Point defects in crystals that contain indium compared by distance to the site's neighbours and change in volume per atom

The values below are calculated with r2SCAN in the unnamed code and cover the distance to the site's neighbours and change in volume per atom of 14 point defects in crystals that contain indium.

| crystal | crystal structure | defect | mean distance to neighbours (Å) | change in volume (%) |
|---|---|---|---|---|
| In3SbAs2 | Pm | Ge-doped, cell of 24 atoms | 2.6283 | -1.98 |
| InCdSbS | R3m | Ag-doped, cell of 28 atoms | 2.6903 | -1.29 |
| In2O3 | R-3c | 6.25% Li | 2.2460 | -0.53 |
| AlGa2In2P5 | Cm | Mg-doped, cell of 30 atoms | 2.5034 | -0.47 |
| Ga3InSb2As2 | P3m1 | Be-doped, +1.6% biaxial strain in the (0001) plane, cell of 32 atoms | 2.5012 | -0.35 |
| Sc3InN4 | C2/m | Sn-doped, cell of 48 atoms | 2.2357 | -0.30 |
| In2Au | antifluorite | 3.12% Ag | 2.9145 | -0.14 |
| Al2In2AsP3 | Pmm2 | Zn-doped, cell of 32 atoms | 2.4002 | -0.14 |
| InAs | rock salt | Se-doped, cell of 32 atoms | 2.8891 | 0.36 |
| Sc5InN6 | P2/m | C-doped, cell of 24 atoms | 2.2781 | 1.03 |
| InN | zinc blende | 12.5% Zr | 2.0944 | 1.06 |
| AlInP2 | P3m1 | Sn-doped, cell of 32 atoms | 2.5973 | 1.74 |
| InSb | zinc blende | Pb-doped, cell of 32 atoms | 2.9491 | 1.76 |
| Sc3Ga2InN6 | P3m1 | S-doped, cell of 48 atoms | 2.3880 | 2.42 |

Knowing the distance to the site's neighbours of a crystal here says little about its change in volume per atom. Zn-doped Al2In2AsP3 and S-doped Sc3Ga2InN6 have nearly the same distance to the site's neighbours (2.4002 Å and 2.3880 Å), but their change in volume per atom differs clearly (-0.14 % against 2.42 %). The change in volume per atom ranges from -1.98 % for Ge-doped In3SbAs2 to 2.42 % for S-doped Sc3Ga2InN6.